**The bulk modulus and Young's modulus of crystals that contain aluminium**

For 13 crystals that contain aluminium we list here the bulk modulus and Young's modulus, which were obtained from calculations with PET-OMat-S, carried out in UPET. Unlike the other columns, the mean atomic mass requires no calculation of this kind, since it is fixed by the formula alone.

```
crystal             mean atomic mass (u)  bulk modulus (GPa)  Young's modulus (GPa)
AlGa3Sb2As2 (Pm)                    78.7               52.47                     82
GaAlAs2 (Pmn2_1)                    61.6               63.09                     98
LiAlS2 (I-42d)                      24.5               45.72                     61
Al3Ni3CuPt (P4mm)                   64.5              165.80                    158
Al3GaIn2SbAs5 (Cm)                  73.1               55.47                     80
AlIn2PN2 (Pm)                       52.6               97.95                    110
Ta3AlRu2 (P4/mmm)                  128.7              188.56                    211
AlCoAg (P3m1)                       64.6              110.43                    108
Al2CS (P3m1)                        24.5               89.68                    144
Al3Ga3CoNiPt2 (Pm)                  79.8              132.13                    160
AlGa4InAs3P3 (P1)                   61.5               64.45                     96
AlAs (wurtzite)                     51.0               66.98                    101
AlIn4As4P (Imm2)                    81.7               53.26                     73
```

Comparing the Young's modulus with the bulk modulus, one finds that the two mostly rise together, a higher Young's modulus going with a higher bulk modulus in most of the table. Compare Al2CS and AlCoAg. Although the Young's modulus of Al2CS is higher (144 GPa against 108 GPa), its bulk modulus (89.68 GPa) is lower than the 110.43 GPa of AlCoAg. Among the 6 crystals that contain arsenic, the bulk modulus is 59.29 GPa on average, while the remaining crystals give a mean of 118.61 GPa.

These results do not establish that each crystal can be made, since calculations of this kind cannot show that. Some of the crystals exist only on paper.